### Calculated density and effective electron mass for crystals of four elements

We ran PBE calculations in VASP for 10 crystals of four elements, and the table shows the resulting density and effective electron mass.

```
crystal      structure  density (g/cm³)  electron mass (mₑ)
Al5SbAs2P2         R3m             3.29               0.344
AlGaInP3          Imm2             3.73               0.130
CsRb2Sn3Br9      P-3m1             3.76               0.133
ZnCdSeS          P-4m2             4.85               0.101
ZrTiGe2O6       P4/mmm             4.86               0.268
Ba2SrTi3O9          Cm             5.53               1.209
AlInCu2O4         P2/m             5.66               0.544
ZrIn2SnO6          R32             6.40               0.894
LaScTa2O8          I-4             7.29               3.140
LiTa2AuO6           R3             9.24               0.917
```

Crystals with a larger effective electron mass tend to have a higher density as well, though not in every case. One exception is Al5SbAs2P2. Its effective electron mass is larger than that of ZnCdSeS (0.344 mₑ against 0.101 mₑ), yet its density is lower (3.29 g/cm³ against 4.85 g/cm³). Of the crystals in the table, 6 contain oxygen. Their mean density is 6.50 g/cm³, while the rest average 3.91 g/cm³. Of all entries, Al5SbAs2P2 has the lowest density and LiTa2AuO6 the highest, at 3.29 g/cm³ and 9.24 g/cm³ respectively.